The table below lists the ionisation energy and minimum direct gap of 13 films that contain gallium, as calculated with PBE in SIESTA. The crystal structures had been relaxed with PBEsol before these calculations were performed.

| crystal | crystal structure | film | ionisation energy (eV) | minimum direct gap (eV) |
|---|---|---|---|---|
| SrLaGaO4(100) | I4mm | 9.6 Å | 4.2 | 2.680 |
| GaAlSb2(11-20) | R3m | 13.0 Å | 4.5 | 0.937 |
| GaInAs2(010) | Cm | 6.2 Å | 4.9 | 0.717 |
| GaInN2(010) | Pmc2_1 | 11.7 Å | 4.9 | 0.622 |
| AlGaIn2As4(010) | Cm | 6.2 Å | 4.9 | 0.618 |
| AlGaAsP(010) | Pmc2_1 | 13.6 Å | 5.0 | 1.341 |
| GaIn4P5(100) | Imm2 | 8.2 Å | 5.1 | 1.328 |
| AlGa4N5(100) | I-4 | 3.5 Å | 5.1 | 1.224 |
| Al2GaP2N(11-20) | P3m1 | 5.5 Å | 5.2 | 0.699 |
| AlGa3AsP3(11-20) | R3m | 5.8 Å | 5.3 | 0.465 |
| GaN(110) | zinc blende | 6.4 Å | 5.7 | 1.874 |
| ScAl2Ga3N6(10-10) | P31m | 14.5 Å | 5.9 | 2.413 |
| GaInS3(11-20) | R3c | 9.5 Å | 6.3 | 1.059 |

Of all entries, the minimum direct gap is largest for SrLaGaO4(100) and smallest for AlGa3AsP3(11-20), the values being 2.680 eV and 0.465 eV respectively. For this set of crystals, knowing the minimum direct gap gives little indication of the ionisation energy. The 4 crystals that contain arsenic have a mean minimum direct gap of 0.785 eV, against 1.426 eV for the remaining entries.